I ran LDA calculations in GPAW 26.7.0 for 10 crystals of space group P6/mmm and collected their density of states near the Fermi level, Young's modulus and mean nearest-neighbour distance in the table below.

| crystal | DOS within 0.2 eV of the Fermi level (states/eV per atom) | Young's modulus (GPa) | mean nearest-neighbour distance (Å) |
|---|---|---|---|
| WB2 | 0.45 | 441.85 | 1.95 |
| Zr | 0.96 | 115.17 | 2.92 |
| MgB2 | 0.23 | 307.50 | 1.99 |
| TaB2 | 0.31 | 554.86 | 1.98 |
| Hf | 0.80 | 163.54 | 2.88 |
| ScB2 | 0.31 | 477.72 | 2.02 |
| LuB2 | 0.29 | 439.76 | 2.09 |
| YB2 | 0.33 | 384.60 | 2.14 |
| Li2Zn | 0.38 | 54.77 | 2.51 |
| LaCu2 | 0.59 | 56.74 | 2.65 |

I get the highest Young's modulus for TaB2, at 554.86 GPa, and the lowest Young's modulus for Li2Zn, at 54.77 GPa. On the whole, the mean nearest-neighbour distance is smaller where the Young's modulus is higher. I note Zr against Li2Zn as an exception: the Young's modulus is 115.17 GPa vs. 54.77 GPa, so the Young's modulus of Zr is higher, while its mean nearest-neighbour distance, 2.92 Å, is larger than the 2.51 Å I get for Li2Zn. I see the same break in the pattern for LuB2 compared with MgB2. LuB2 has a higher Young's modulus, 439.76 GPa to 307.50 GPa, while its mean nearest-neighbour distance (2.09 Å) is larger than that of MgB2 (1.99 Å). I split the table: the 6 crystals that contain boron average 434.38 GPa in Young's modulus, the remaining ones 97.56 GPa.